Volume per atom and density of states near the Fermi level across a set of crystals that contain magnesium

We calculated the volume per atom and density of states near the Fermi level of 16 crystals that contain magnesium with LDA, running the calculations in SIESTA 5.4.2. The table gathers the results. The mean atomic mass is listed for convenience. It is taken from the formula, not from the calculations.

```
crystal,volume per atom (Å³),mean atomic mass (u),DOS within 0.2 eV of the Fermi level (states/eV per atom)
Mg2CdBi2 (P-3m1),27.65,115.8,0.30
Mg2Bi (P6/mmm),25.05,85.9,0.48
MgAu2Sn2Pb (R3m),23.90,143.8,0.41
MgZn3Sb2S (P4/mmm),22.95,70.9,0.32
Mg2PbP2 (P-4m2),21.32,63.6,0.45
LiMg7 (P-6m2),21.09,22.1,0.35
Mg2PtPb (P6_3/mmc),19.97,112.7,0.19
MgCuSb (half-Heusler),19.21,69.9,0.14
MgAl (P2/m),18.90,25.6,0.45
Mg2HgPt (P6_3/mmc),18.60,111.1,0.43
Mg2CdPt (P6_3/mmc),18.50,89.0,0.45
Mg3P (Cu3Au type),18.38,26.0,0.37
Mg2SnPF3 (P4/mmm),17.08,36.5,0.12
LiMg2Pt (P6_3/mmc),16.91,62.7,0.39
MgAu (CsCl type),16.89,110.6,0.27
MgPd (CsCl type),15.04,65.4,0.41
```

If you look for a link between density of states near the Fermi level and volume per atom here, you will not find a clear one. Scanning the density of states near the Fermi level column, you will find the largest value for Mg2Bi, at 0.48 states/eV per atom, and the smallest for Mg2SnPF3, at 0.12 states/eV per atom.